Minimum direct gaps of crystals that contain tin

For 11 crystals that contain tin, we compute the minimum direct gaps with revPBE, using GPAW, and collect the results in the table below. The calculations use crystal structures that we relax beforehand with r2SCAN. The formula of each crystal fixes its mean atomic mass, so this column is not a result of the calculations.

```
crystal,structure,mean atomic mass (u),minimum direct gap (eV)
SnSiO4,Fmmm,35.13,2.403
Si3SnO8,Fmm2,27.58,3.673
Zn4Cd2SnPbTe8,Pm,114.57,1.338
CdSnSe2,P-4m2,97.27,0.802
Cs2SnI6,Fm-3m,127.33,0.287
TiSnO4,Pnc2,38.43,3.065
Si7SnC8,P3m1,25.71,2.497
Si3SnO8,C2/m,27.58,3.293
TiSnPb2O6,P4/mmm,67.70,1.876
Ba3HfSn2O9,Cmmm,64.79,2.518
Si2GeSnO8,C2,31.29,3.629
```

Of all the crystals here, Si3SnO8 (Fmm2) shows the largest minimum direct gap, at 3.673 eV, while Cs2SnI6 shows the smallest minimum direct gap, at 0.287 eV. The mean atomic mass and the minimum direct gap mostly move in opposite directions: a higher mean atomic mass usually comes with a smaller minimum direct gap. Si2GeSnO8 does not follow this trend. Its mean atomic mass is higher than that of Si7SnC8 (31.29 u against 25.71 u), but its minimum direct gap is larger (3.629 eV against 2.497 eV). The mean minimum direct gap is 2.922 eV for the 7 crystals that contain oxygen, compared with 1.231 eV for the rest of the table.